### Computed band gap, electron affinity and ionisation energy for a set of films that contain aluminium

The table below lists the band gap, electron affinity and ionisation energy of 11 films that contain aluminium, as calculated with HSE06@PBE in GPAW 26.7.0. Prior to these calculations, the structures had been relaxed using PBE.

```
crystal	crystal structure	film	band gap (eV)	electron affinity (eV)	ionisation energy (eV)
AlSb(11-20)	wurtzite	6.6 Å	1.106	4.3	5.36
AlGa2Sb3(100)	Imm2	8.8 Å	1.244	3.7	4.92
AlIn2N3(100)	Cmc2_1	15.4 Å	1.731	4.2	5.98
AlGa5P6(010)	Cm	17.5 Å	1.795	4.0	5.81
AlInAsP(11-20)	R3m	8.2 Å	1.982	3.7	5.66
AlBPN(11-20)	P3m1	4.8 Å	2.322	3.6	5.96
GaAlP2(11-20)	P3m1	9.7 Å	2.393	3.7	6.07
AlBN2(010)	Cm	4.1 Å	2.586	3.2	5.76
Al4As3P(010)	Cm	4.0 Å	2.729	3.4	6.17
Al3AsP2(100)	Pmn2_1	3.9 Å	2.936	3.4	6.35
AlH3(010)	Pnnm	7.4 Å	4.074	3.6	7.69
```

Of the crystals listed, AlSb(11-20) has the largest electron affinity, 4.3 eV, and AlBN2(010) has the smallest electron affinity, 3.2 eV. The electron affinities roughly run against the band gaps, with the smaller electron affinities found mostly among the crystals of larger band gap. A counterexample is AlH3(010), whose band gap (4.074 eV) is larger than that of AlBN2(010) (2.586 eV) but whose electron affinity (3.6 eV) is larger than the value for AlBN2(010) (3.2 eV).